We report the volume per atom and density of 13 crystals of four elements. The values were obtained from PBEsol calculations in VASP 6.6.1.

| crystal | volume per atom (Å³) | density (g/cm³) |
|---|---|---|
| CdSn2Pb3Te6 (Cmmm) | 31.619 | 7.6 |
| In2CuAuTe4 (I-4) | 31.069 | 6.7 |
| Zr2SiGeTe8 (Pmmm) | 30.467 | 5.9 |
| Al3In2Sb2As3 (R3m) | 27.405 | 4.7 |
| ZnCd2HgSe4 (Pm) | 26.869 | 6.2 |
| YGaTl2Se4 (P2/m) | 26.029 | 7.0 |
| Nd2GaAu2Bi (P-6m2) | 23.946 | 11.1 |
| Ba2NiWS6 (Fm-3m) | 20.616 | 5.7 |
| Mg3ZnSeS3 (Pm-3m) | 17.699 | 3.7 |
| LiTlCuAu (F-43m) | 15.875 | 12.3 |
| Al2In2AsN5 (R3m) | 13.029 | 5.5 |
| La2MnNiO6 (Fm-3m) | 11.118 | 7.3 |
| AlGaInN3 (I4mm) | 10.865 | 6.5 |

We find no clear link between the density and the volume per atom in this set. Density follows directly from two quantities, the mean atomic mass and the volume per atom. Their ratio, with mass in u and volume in Å³, is multiplied by 1.6605 to give g/cm³. LiTlCuAu shows the highest density, 12.3 g/cm³. At the other end, Mg3ZnSeS3 has the lowest density, 3.7 g/cm³. A mean density of 10.0 g/cm³ is found for the 3 crystals that contain gold, while the other crystals average 6.0 g/cm³.